# Bulk modulus, Poisson's ratio and shear modulus for a set of crystals of space group P-43m

The values of bulk modulus, Poisson's ratio and shear modulus below were calculated, not measured. They cover 15 crystals of space group P-43m and were obtained with PET-OMAD-S in UPET 0.3.1.

| crystal | bulk modulus (GPa) | Poisson's ratio | shear modulus (GPa) |
|---|---|---|---|
| CdHg3Te4 | 38.11 | 0.38 | 9.7 |
| Na3Li4AgS4 | 35.90 | 0.37 | 9.9 |
| Cu4Br3Cl | 56.21 | 0.41 | 11.1 |
| Na7LiS4 | 30.55 | 0.28 | 15.7 |
| Mg3ZnS4 | 60.31 | 0.35 | 19.6 |
| In4SbAs3 | 51.61 | 0.29 | 24.7 |
| Zn4SeO3 | 113.37 | 0.39 | 27.6 |
| In4SbP3 | 56.68 | 0.29 | 27.7 |
| Zn3CdS4 | 71.34 | 0.32 | 28.6 |
| In4SbN3 | 93.38 | 0.35 | 31.0 |
| Li4Zn3CdAs4 | 56.33 | 0.22 | 38.2 |
| Si7Ge | 84.92 | 0.26 | 49.4 |
| YSc3Ni4Bi4 | 94.00 | 0.25 | 56.3 |
| InB3P4 | 125.39 | 0.26 | 70.7 |
| Ga3BN4 | 219.85 | 0.26 | 125.8 |

The bulk modulus and the shear modulus tend to rise together. Zn4SeO3 and Li4Zn3CdAs4 go against the tendency. The bulk modulus is higher for Zn4SeO3, at 113.37 GPa against 56.33 GPa. Its shear modulus is still lower, at 27.6 GPa against 38.2 GPa.

In the series In4SbN3 31.0 GPa, In4SbP3 27.7 GPa, In4SbAs3 24.7 GPa, one element moves down a group. The shear modulus falls at each step. The highest shear modulus belongs to Ga3BN4. The lowest belongs to CdHg3Te4.